Calculations with r2SCAN in VASP give the net spin moment per atom and band gap shown here. The set holds 8 crystals of space group Fm-3m that contain fluorine. The geometry was not relaxed here. That step used PBE beforehand. The calculations do not give the mean atomic mass. It follows directly from the formula.

| crystal | net moment per atom (μB) | band gap (eV) | mean atomic mass (u) |
|---|---|---|---|
| ZrCoF6 | 0.4 | 0.0 | 33.02 |
| RbKMn2F6 | 1.0 | 2.3 | 34.84 |
| Rb2KCrF6 | 0.3 | 3.5 | 37.60 |
| Rb2NaCrF6 | 0.3 | 3.4 | 35.99 |
| Cs2TlNiF6 | 0.1 | 0.0 | 64.29 |
| Cs2TlFeF6 | 0.5 | 1.8 | 64.00 |
| ZrMnF6 | 0.6 | 3.6 | 32.52 |
| K2FeAgF6 | 0.5 | 1.2 | 35.59 |

RbKMn2F6 has the largest net spin moment per atom in the table, at 1.0 μB. Cs2TlNiF6 has the smallest net spin moment per atom, at 0.1 μB. In most cases, the mean atomic mass is lower when the net spin moment per atom is larger. This is a tendency, not a law. One exception is Cs2TlFeF6 compared with Rb2NaCrF6. The net spin moment per atom of Cs2TlFeF6 is larger (0.5 μB against 0.3 μB). Its mean atomic mass, 64.00 u, is still higher than the 35.99 u of Rb2NaCrF6.